Crystals of space group C2/m compared by densities of states near the Fermi level

The densities of states near the Fermi level of 18 crystals of space group C2/m were calculated with VASP at the r2SCAN level and are collected in the table. Relaxation of the structures had been done with PBEsol ahead of these runs. Note on the columns: the mean atomic mass is taken from the formula, not calculated.

| crystal | DOS within 0.2 eV of the Fermi level (states/eV per atom) | mean atomic mass (u) |
|---|---|---|
| CrCo2CuO4 | 0.099 | 37 |
| AuSe | 0.135 | 138 |
| Sr2HfTaO6 | 0.217 | 63 |
| Sr2HfRuO6 | 0.264 | 55 |
| Ti2Ta4N3 | 0.288 | 96 |
| Al3Cu | 0.333 | 36 |
| Ta4Nb2N3 | 0.337 | 106 |
| FeRuBi2O6 | 0.344 | 67 |
| In3Au | 0.377 | 135 |
| Ga3Ge | 0.383 | 70 |
| V3Te4 | 0.503 | 95 |
| TaNb4P5 | 0.562 | 71 |
| V2Co3Cu3 | 0.604 | 59 |
| Co5Ru | 0.779 | 66 |
| CoPd | 0.853 | 83 |
| Co5Ir | 0.897 | 81 |
| Ti2W3 | 1.017 | 129 |
| HfTi2 | 1.444 | 91 |

The density of states near the Fermi level ranges from 0.099 states/eV per atom for CrCo2CuO4 to 1.444 states/eV per atom for HfTi2. The density of states near the Fermi level and the mean atomic mass do not appear to be related here in any clear way.